The table lists the surface energy and work function of 16 films with (10-10) faces, calculated with LDA in VASP.

```
crystal          crystal structure    film  surface energy (J/m²)  work function (eV)
MnNiS2(10-10)                 R-3m   4.8 Å                 −0.017                 5.4
NiSe(10-10)              NiAs type  12.5 Å                  0.763                 5.3
Ag2F(10-10)              CdI2 type   7.5 Å                  0.946                 5.2
NiCu(10-10)                   R-3m   4.9 Å                  2.554                 5.1
Ru(10-10)                      hcp   9.3 Å                  3.613                 5.1
Co2NiSi6(10-10)              P-3m1   6.5 Å                  2.229                 5.1
CoRe3(10-10)              P6_3/mmc   4.6 Å                  3.689                 5.0
MoP(10-10)               NiAs type   5.5 Å                  1.917                 5.0
NbSiC2(10-10)               P6_3mc  13.8 Å                  1.694                 4.9
TiMoN2(10-10)                P-3m1  12.2 Å                  2.462                 4.5
LiAuSn2(10-10)               P-3m1  11.2 Å                  0.787                 4.2
TiS(10-10)               NiAs type   8.3 Å                  1.506                 4.2
Ti(10-10)                   P6/mmm  16.7 Å                  2.373                 3.9
NbN(10-10)               NiAs type   5.1 Å                  2.676                 3.8
Mg2Sn(10-10)                 P-62m  14.6 Å                  0.648                 3.8
BaMg2(10-10)              P6_3/mmc   5.6 Å                  0.557                 2.7
```

The surface energy shows no systematic dependence on the work function among these crystals. A mean work function of 5.2 eV is found for the 4 crystals that contain nickel, against 4.4 eV for the rest.